# Results for crystals of three elements: volumes per atom

For 9 crystals of three elements, the volumes per atom were calculated with PBEsol in VASP. The results are given below. No calculation is needed for the mean atomic mass, which is fixed by the formula.

| crystal | volume per atom (Å³) | mean atomic mass (u) |
|---|---|---|
| TbMgPb (half-Heusler) | 27.86 | 130.1 |
| PrPdSb2 (P4/nmm) | 22.78 | 122.7 |
| AlIn4Sb5 (Cm) | 33.50 | 109.5 |
| CrFeTe2 (Pmma) | 19.16 | 90.8 |
| Zr2ZnPd (Heusler) | 18.12 | 88.6 |
| InMo4Se8 (F-43m) | 20.78 | 87.0 |
| Zn4HgAs3 (P4/mmm) | 20.16 | 85.9 |
| Co3Cu3Sn2 (Amm2) | 12.91 | 75.6 |
| CsAsO2 (P6_3/mmc) | 16.45 | 60.0 |

The mean atomic mass mostly increases along with the volume per atom, with some exceptions. InMo4Se8 is an exception to this: its volume per atom is larger than that of CrFeTe2 (20.78 Å³ against 19.16 Å³), yet its mean atomic mass is lower (87.0 u against 90.8 u).